This report covers 11 crystals that contain silicon. Their Young's modulus, minimum optical phonon frequency and bulk modulus were obtained from PET-OMat-S calculations carried out with UPET.

```json
[
  {"crystal": "MnCo2RuSi2", "structure": "P-3m1", "Young's modulus (GPa)": 246.93, "min. optical phonon at Γ (cm⁻¹)": 174.25, "bulk modulus (GPa)": 206},
  {"crystal": "Ti2SiC", "structure": "Pmn2_1", "Young's modulus (GPa)": 227.64, "min. optical phonon at Γ (cm⁻¹)": 169.62, "bulk modulus (GPa)": 160},
  {"crystal": "VCoRuSi6", "structure": "P3m1", "Young's modulus (GPa)": 132.99, "min. optical phonon at Γ (cm⁻¹)": 110.21, "bulk modulus (GPa)": 143},
  {"crystal": "TiWSi2", "structure": "R-3m", "Young's modulus (GPa)": 123.54, "min. optical phonon at Γ (cm⁻¹)": 109.65, "bulk modulus (GPa)": 136},
  {"crystal": "Nb8GaNi2Si", "structure": "P422", "Young's modulus (GPa)": 206.86, "min. optical phonon at Γ (cm⁻¹)": 105.04, "bulk modulus (GPa)": 177},
  {"crystal": "NbCoSi", "structure": "P-62m", "Young's modulus (GPa)": 237.71, "min. optical phonon at Γ (cm⁻¹)": 96.89, "bulk modulus (GPa)": 199},
  {"crystal": "Co3PtSi8", "structure": "C2/m", "Young's modulus (GPa)": 135.05, "min. optical phonon at Γ (cm⁻¹)": 85.90, "bulk modulus (GPa)": 159},
  {"crystal": "Hf2VNiSi4", "structure": "Pm", "Young's modulus (GPa)": 140.24, "min. optical phonon at Γ (cm⁻¹)": 85.45, "bulk modulus (GPa)": 128},
  {"crystal": "Hf3PtSi4", "structure": "Pm", "Young's modulus (GPa)": 132.48, "min. optical phonon at Γ (cm⁻¹)": 67.96, "bulk modulus (GPa)": 135},
  {"crystal": "CoPt2RuSi8", "structure": "P2/m", "Young's modulus (GPa)": 96.04, "min. optical phonon at Γ (cm⁻¹)": 67.22, "bulk modulus (GPa)": 149},
  {"crystal": "Si3Ge7", "structure": "R3m", "Young's modulus (GPa)": 117.01, "min. optical phonon at Γ (cm⁻¹)": 49.05, "bulk modulus (GPa)": 65}
]
```

If you compare two crystals from the table, the one with the higher Young's modulus usually also has the higher minimum optical phonon frequency. The tendency does not hold for Hf2VNiSi4 and TiWSi2. The Young's modulus of Hf2VNiSi4 is higher, 140.24 GPa compared with 123.54 GPa, but its minimum optical phonon frequency, 85.45 cm⁻¹, is lower than that of TiWSi2, 109.65 cm⁻¹.

Among these crystals, Si3Ge7 has the lowest minimum optical phonon frequency, 49.05 cm⁻¹, while MnCo2RuSi2 has the highest minimum optical phonon frequency, 174.25 cm⁻¹. If we split the table into the 3 crystals that contain platinum and the rest, the mean minimum optical phonon frequency comes out at 73.69 cm⁻¹ and 112.52 cm⁻¹ respectively.